The entries in the table are the shear modulus, Debye temperature and mean nearest-neighbour distance of 13 crystals of space group Cm, computed with PBEsol in VASP 6.6.1.

```
crystal      shear modulus (GPa)  elastic Debye temperature (K)  mean nearest-neighbour distance (Å)
Cd3HgTe2SeS                14.23                         163.06                                 2.63
Cd4TeSe3                   14.21                         171.17                                 2.66
Mg3ZnCd2Te6                13.90                         178.43                                 2.72
ZnCdSe2                    19.91                         216.49                                 2.49
In2CdSnAs3P                26.41                         243.34                                 2.57
AlIn3SbAsP2                29.06                         270.94                                 2.51
In2CdSnAsP3                29.69                         272.77                                 2.54
MgZn3O4                    41.43                         424.25                                 1.97
B6Sb5As                    90.82                         493.11                                 2.18
AsP2N5                     91.19                         702.54                                 1.69
Sc2AlInN4                 134.59                         734.25                                 2.15
NaLiSi4N6                 116.81                         938.15                                 1.80
B6PN5                     295.80                        1613.75                                 1.60
```

Crystals with a larger mean nearest-neighbour distance tend to have a lower shear modulus, although the trend is not without exceptions. An exception is found in In2CdSnAsP3 and ZnCdSe2, where the crystal with the larger mean nearest-neighbour distance, In2CdSnAsP3 (2.54 Å against 2.49 Å), has the higher shear modulus, 29.69 GPa against 19.91 GPa. Of the crystals listed, Mg3ZnCd2Te6 has the largest mean nearest-neighbour distance, 2.72 Å, and B6PN5 the smallest, 1.60 Å.